For 8 crystals that contain copper, the electronic permittivity, effective electron mass and band gap were calculated with EV93 in VASP and are given in the table. All calculations use structures relaxed earlier with r2SCAN.

| crystal | electronic relative permittivity | electron mass (mₑ) | band gap (eV) |
|---|---|---|---|
| LaCuO2 (P6_3/mmc) | 4.7 | 1.02 | 2.677 |
| Sc2CuAgO4 (P-6m2) | 5.6 | 0.85 | 1.936 |
| Sr2Cu2SeSF2 (P4mm) | 5.3 | 0.37 | 1.894 |
| Mg2AlCuTe4 (I-42m) | 6.7 | 0.20 | 1.871 |
| MgZnAlCuTe4 (I-4) | 7.5 | 0.17 | 1.777 |
| Zn2AlCuTe4 (I-42m) | 8.4 | 0.14 | 1.581 |
| Al2CuAgO4 (P-6m2) | 5.5 | 0.73 | 1.133 |
| CuAgBi2O4 (P-6m2) | 6.1 | 0.47 | 0.799 |

Effective electron mass and electronic permittivity tend to move in opposite directions in this table. Sc2CuAgO4 goes against this: its effective electron mass is larger than that of Sr2Cu2SeSF2 (0.85 mₑ against 0.37 mₑ), yet its electronic permittivity is higher (5.6 against 5.3).